### Crystals of two elements compared by volume per atom and formation energy

Below are 13 crystals of two elements with their volume per atom and formation energy, all computed with PBE using VASP.

```
crystal             volume per atom (Å³)  formation energy (eV/atom)
YNb (CsCl type)                     23.5                        0.58
W5Te8 (P-3m1)                       24.4                        0.40
ReW3 (P4_2/mmc)                     16.1                        0.12
CrPd3 (R-3m)                        14.5                        0.05
Fe4Ni (R-3m)                        11.6                        0.03
PtW3 (Cu3Au type)                   15.9                        0.00
TaMo6 (Fmmm)                        16.1                       -0.04
HgPd (P2_13)                        18.8                       -0.08
GaSb (zinc blende)                  30.0                       -0.16
TiAl2 (I4/mmm)                      16.3                       -0.25
Ga3Pd5 (Pbam)                       15.0                       -0.62
DyBi (CsCl type)                    30.6                       -0.65
ZrAs (rock salt)                    20.5                       -1.09
```

YNb has the highest formation energy in the table (0.58 eV/atom), and ZrAs has the lowest formation energy (-1.09 eV/atom). No pattern connecting volume per atom and formation energy emerges from this table. Mean formation energy: 0.17 eV/atom for the 3 crystals that contain tungsten, -0.22 eV/atom for the remaining ones.